## Density and bulk modulus of crystals that contain gold

Calculated values of the density and bulk modulus for 8 crystals that contain gold are summarized below. The calculations used RPBE as implemented in SIESTA. The column for the mean atomic mass is derived from the formula rather than from the calculations. Because RPBE usually gives volumes slightly larger than measured, the densities it gives are usually slightly too low.

| crystal | structure | density (g/cm³) | bulk modulus (GPa) | mean atomic mass (u) |
|---|---|---|---|---|
| CoAu | P4/mmm | 13.95 | 146.6 | 127.95 |
| AgAu3 | Cu3Au type | 15.37 | 100.3 | 174.69 |
| AgAu | P4/mmm | 13.41 | 90.9 | 152.42 |
| In7Au4Bi | Amm2 | 9.38 | 49.3 | 150.05 |
| BaAuBi | P6_3/mmc | 8.56 | 36.9 | 181.09 |
| NaAuHg | P-6m2 | 10.22 | 36.5 | 140.18 |
| Ba2AgAuBi2 | P-3m1 | 7.80 | 34.3 | 166.24 |
| Ba2AgAuBi2 | P-6m2 | 7.79 | 34.1 | 166.24 |

Of all entries, CoAu shows the highest bulk modulus and Ba2AgAuBi2 (P-6m2) the lowest, at 146.6 GPa and 34.1 GPa respectively. The density and the bulk modulus broadly rise together: a higher density usually goes with a higher bulk modulus. Compared with CoAu, AgAu3 has a higher density (15.37 g/cm³ versus 13.95 g/cm³) but a bulk modulus that is lower (100.3 GPa versus 146.6 GPa), contrary to the general tendency. Taking only the 4 crystals that contain bismuth, the mean bulk modulus comes to 38.6 GPa. Over all other entries it is 93.6 GPa.